Listed here are 9 crystals that contain oxygen with their mean nearest-neighbour distance, effective electron mass and effective hole mass, as calculated with r2SCAN+rVV10 in the unnamed plane-wave code. The mean atomic mass in the table is not a result of the calculations. It follows directly from the formula.

```
crystal	structure	mean atomic mass (u)	mean nearest-neighbour distance (Å)	electron mass (mₑ)	hole mass (mₑ)
Sr3PbO4	Amm2	67	2.45	0.89	0.31
SiGe3Sn4O16	Immm	41	1.89	0.24	1.37
YBiSeO2	Cmcm	82	2.46	0.57	0.63
SrCu4PbO4	I-4m2	61	1.95	0.71	0.85
MgCd2Pb3O6	Imm2	81	2.18	0.39	1.05
Cd4SiGeSn2O12	R-3	49	1.94	0.21	2.05
SrHfSnPbO6	Pmmm	69	2.20	0.52	0.62
PtO2	CdI2 type	76	2.03	0.86	2.29
SiGe3Sn4O16	Imm2	41	1.90	0.25	1.43
```

Where one crystal has a larger mean nearest-neighbour distance than another, its effective electron mass is usually larger too. Compare YBiSeO2 and PtO2. Although the mean nearest-neighbour distance of YBiSeO2 (2.46 Å) is larger than that of PtO2 (2.03 Å), the effective electron mass of YBiSeO2 (0.57 mₑ) is smaller than that of PtO2 (0.86 mₑ). The mean nearest-neighbour distance hardly differs between Sr3PbO4 (2.45 Å) and YBiSeO2 (2.46 Å), yet the effective electron mass does: 0.89 mₑ against 0.57 mₑ.